Here we have 10 point defects in crystals that contain iron, and the table gives their distance to the site's neighbours and maximum atomic spin moment as we calculate them with PBE in VASP 6.6.1.

```
crystal       crystal structure                      defect  mean distance to neighbours (Å)  max. spin moment of an atom (μB)
Fe3Re                  P6_3/mmc  Ti-doped, cell of 24 atoms                             2.56                               0.3
Fe                          bcc  Co-doped, cell of 32 atoms                             2.45                               2.3
Fe6PdPt                  P4/mmm  Pb-doped, cell of 32 atoms                             2.73                               2.7
Fe3Ni2                   P4/mmm                    12.5% Pt                             2.59                               2.7
Fe3Pt                Cu3Au type                    8.33% Co                             2.62                               2.8
FeCo                  CsCl type                    12.5% Pd                             2.55                               2.8
Fe5CoRh4                   P4/m                      10% Pt                             2.70                               3.2
Fe2Pd3Pt3                  P4mm                    12.5% Cu                             2.77                               3.3
Fe3Ni4Pd2Pt3               Pmm2                      25% Mn                             2.70                               3.5
NaFeO2                     C2/m  Ag-doped, cell of 32 atoms                             2.45                               3.8
```

In this table, maximum atomic spin moment and distance to the site's neighbours don't track each other in any clear way. Averaging the distance to the site's neighbours over the 3 crystals that contain palladium gives 2.73 Å. Over the remaining crystals it gives 2.56 Å.